### Maximum gap near the Fermi level and change in volume per atom in a set of point defects in crystals that contain aluminium

The table below lists maximum gap near the Fermi level and change in volume per atom for 14 point defects in crystals that contain aluminium, all calculated with PBE in CP2K 2026.2.

| crystal | crystal structure | defect | max. gap near the Fermi level (eV) | change in volume (%) |
|---|---|---|---|---|
| AlP | wurtzite | 25% Sn | 0.796 | 9.3 |
| AlInCdO4 | R3m | Sn-doped, cell of 28 atoms | 0.516 | 4.4 |
| CsAlO2 | Fd-3m | F-doped, cell of 32 atoms | 3.788 | 2.5 |
| Al4Sb3As | Amm2 | Pb-doped, cell of 32 atoms | 0.312 | 2.1 |
| AlAs | zinc blende | In-doped, cell of 54 atoms | 1.573 | 0.9 |
| Al2GaInSe6 | Cm | 16.7% Ge | 0.524 | 0.8 |
| Al4AsP3 | P-4m2 | 25% Ge, +1.5% biaxial strain in the (001) plane | 0.928 | 0.6 |
| Al4SbAs3 | Pmm2 | Bi-doped, cell of 32 atoms | 0.826 | 0.6 |
| Al2GaN3 | P6_3mc | 4.17% C | 2.465 | 0.5 |
| AlIn2AsP2 | I-4m2 | Ge-doped, cell of 30 atoms | 0.512 | 0.2 |
| Sc3Al2N5 | R-3m | 11.1% Hf | 0.434 | 0.1 |
| AlInP2 | P3m1 | 11.1% Zn | 1.354 | −0.2 |
| ScAlN2 | P4/mmm | Ga-doped, +2% biaxial strain in the (001) plane, cell of 32 atoms | 1.144 | −1.0 |
| Al2AsP | P3m1 | N-doped, cell of 48 atoms | 0.583 | −2.5 |

No clear trend links maximum gap near the Fermi level to change in volume per atom in this set. Of all entries, AlP with 25% Sn shows the largest change in volume per atom, 9.3 %, and N-doped Al2AsP the smallest, −2.5 %.